Computed formation energy, maximum zone-centre phonon frequency without LO shift and volume per atom of crystals that contain scandium

All values in this table were calculated with PET-OMAD-S, using UPET. It covers the formation energy, maximum zone-centre phonon frequency without LO shift and volume per atom of 17 crystals that contain scandium.

```
crystal              formation energy (eV/atom)  max. phonon at Γ, no LO shift (cm⁻¹)  volume per atom (Å³)
ScB2C2 (P4/mbm)                         -0.4151                                1411.5                  8.87
ScAl2Ga3N6 (P3m1)                       -1.0557                                 764.8                 11.53
ScBN2 (P4/mmm)                          -0.1072                                 745.0                  9.12
Y2Sc2Al3N7 (Cm)                         -1.5143                                 731.3                 11.34
Sc3Al2N5 (C2/m)                         -1.7211                                 724.6                 10.08
ScAlInN3 (I4mm)                         -0.9542                                 694.5                 10.85
Sc5AlN6 (Cm)                            -1.8195                                 688.6                 12.61
YSc2AlN4 (R3m)                          -1.7536                                 672.9                 11.19
YSc6N7 (R-3m)                           -2.0461                                 650.0                 11.58
YScIn2N4 (Pm)                           -0.8879                                 607.8                 12.64
YSc3In2N6 (Amm2)                        -1.2400                                 589.2                 12.21
Sc6AlB2Sb (P4/mmm)                      -0.5203                                 542.8                 19.32
ScN (P6_3/mmc)                          -1.9654                                 507.6                 13.14
Sc2Ru2SiGe (Pmn2_1)                     -0.8484                                 367.3                 16.01
ScTaIn2As2 (F222)                       -0.2476                                 305.8                 18.85
Sc4AlInSb6 (Cm)                         -0.2654                                 283.2                 33.67
ScInPd2 (Heusler)                       -0.8570                                 212.6                 17.03
```

The formation energy was highest for ScBN2 (-0.1072 eV/atom) and lowest for YSc6N7 (-2.0461 eV/atom). No clear relation between the volume per atom and the formation energy was found in this table.

A pair with almost equal volume per atom but distinct formation energy was ScAl2Ga3N6 and YSc6N7: 11.53 Å³ and 11.58 Å³, against -1.0557 eV/atom and -2.0461 eV/atom. A mean formation energy of -0.3475 eV/atom was found for the 3 crystals that contain boron, compared with -1.2269 eV/atom for the remainder.